## Results for crystals that contain oxygen: maximum atomic spin moments

Calculated quantities: maximum atomic spin moments. Set: 15 crystals that contain oxygen. Method: PBEsol. Program: GPAW 26.7.0. The mean atomic mass follows from the chemical formula and is therefore not an output of the calculations.

```
crystal             mean atomic mass (u)  max. spin moment of an atom (μB)
TiTaO4 (Pmn2_1)                    48.80                               0.3
TiNbO4 (P-4m2)                     34.13                               0.4
Ti3O5 (Cmcm)                       27.95                               0.4
Cd3CuSn2O8 (Pm)                    54.73                               0.6
VPbO4 (Cmmm)                       53.69                               0.7
VGeO4 (P-42_1m)                    31.26                               1.0
HfVO4 (Pmc2_1)                     48.90                               1.0
CoNi5O6 (P-3m1)                    37.37                               2.3
Ca2TaFeO6 (P4/mmm)                 41.29                               2.4
Sr2VFeO6 (P4/mmm)                  37.80                               2.7
VCoPb2O6 (Pmm2)                    62.03                               2.8
LaFeAs2O6 (R3m)                    44.06                               3.9
MnBiO3 (R3)                        62.38                               4.0
MnZnO2 (Cm)                        38.08                               4.0
Mg3MnO4 (Pm-3m)                    23.98                               4.1
```

Of all entries, Mg3MnO4 has the largest maximum atomic spin moment, 4.1 μB, and TiTaO4 the smallest, 0.3 μB. Sorting the entries by mean atomic mass does not produce any recognizable order in maximum atomic spin moment. Mean maximum atomic spin moment: 4.0 μB for the 3 crystals that contain manganese, 1.5 μB for the remaining crystals.

Synthesizability is outside the scope of these calculations, and some of the crystals exist only on paper.